Data memo: band gaps of crystals that contain yttrium

Scope: 19 crystals that contain yttrium. Quantities: band gaps. Method: PBE, run in FLEUR. The mean atomic mass is not a calculated result. It follows from the chemical formula.

```
crystal               mean atomic mass (u)  band gap (eV)
YAu2 (I4/mmm)                       160.95           0.00
LaYRu4Sb4 (C2/m)                    111.91           0.00
YIn3 (Cu3Au type)                   108.34           0.00
YMgInAu (F-43m)                     106.25           0.00
YSb (rock salt)                     105.33           0.00
YNiSb (half-Heusler)                 89.79           0.30
Y2MgSe4 (P-6m2)                      74.00           1.60
YCo5 (P6/mmm)                        63.93           0.00
GdYAl4 (F-43m)                       59.01           0.00
YTaO4 (P-4m2)                        55.64           2.43
YN (rock salt)                       51.46           0.21
Y2ScInN4 (I-4m2)                     49.20           0.84
YSc2In2N5 (R-3m)                     47.85           1.34
Y4AlN5 (C2/m)                        45.26           0.44
YSc2InN4 (I4/mmm)                    43.71           0.71
LaYAlGaO6 (R3)                       42.05           4.54
La2YAl3O9 (Cmmm)                     39.44           3.25
YSc2Ga2N5 (R-3m)                     38.83           1.01
YAlGaN3 (P3m1)                       37.94           1.06
```

La2YAl3O9 and YSc2Ga2N5 have nearly the same mean atomic mass (39.44 u and 38.83 u) but clearly different band gaps (3.25 eV and 1.01 eV). Sorting by mean atomic mass shows a tendency: a higher mean atomic mass is usually paired with a smaller band gap.

One exception is Y2MgSe4 against Y4AlN5: Y2MgSe4 has the higher mean atomic mass (74.00 u against 45.26 u), yet its band gap is larger (1.60 eV against 0.44 eV). For the 3 crystals that contain oxygen, the mean band gap is 3.41 eV, compared with 0.47 eV for the others.